# Work function and maximum atomic spin moment across films with (010) faces that contain boron

We calculate the work function and maximum atomic spin moment of 6 films with (010) faces that contain boron with PBE, using Quantum ESPRESSO, and collect the results in the table below.

```
crystal,crystal structure,film,work function (eV),max. spin moment of an atom (μB)
Mn2Fe3B5(010),–,"7 Å, Mn at the surface",4.6,2.5
Fe3Co2B5(010),–,"7 Å, Co at the surface",5.2,1.4
FeCoB2(010),P2_1/m,7.5 Å,5.1,1.9
FeCoB(010),Ima2,5.0 Å,3.9,2.5
FeB(010),–,"7 Å, Fe at the surface",4.8,1.7
NbMnB2(010),Amm2,6.4 Å,4.4,2.9
```

The data show a broad trend in which the work function is smaller where the maximum atomic spin moment is larger. The tendency does not hold for FeCoB2(010) and FeB(010). With a maximum atomic spin moment of 1.9 μB, FeCoB2(010) exceeds FeB(010) (1.7 μB) in this respect, but its work function of 5.1 eV is larger than that of FeB(010), which is 4.8 eV.